Table of mean nearest-neighbour distance and formation energy: crystals of two elements

This table holds calculated mean nearest-neighbour distance and formation energy for 6 crystals of two elements. The calculations were done in UPET at the PET-OMat-S level.

| crystal | structure | mean nearest-neighbour distance (Å) | formation energy (eV/atom) |
|---|---|---|---|
| GaN | R-3m | 1.763 | 0.011 |
| GaAs | NiAs type | 2.704 | 0.001 |
| Hg4Pt | Im-3m | 2.760 | -0.069 |
| NiCu7 | Fm-3m | 2.543 | -0.001 |
| AlCu3 | P6_3/mmc | 2.588 | -0.194 |
| Y3Pd4 | R-3 | 2.872 | -0.924 |

There is a tendency for the mean nearest-neighbour distance to be smaller when the formation energy is higher. Compare GaAs with NiCu7. The formation energy of GaAs is higher (0.001 eV/atom against -0.001 eV/atom), while its mean nearest-neighbour distance is larger (2.704 Å against 2.543 Å), contrary to the tendency. No crystal in the table exceeds the formation energy of GaN, which is 0.011 eV/atom, and none falls below that of Y3Pd4, which is -0.924 eV/atom.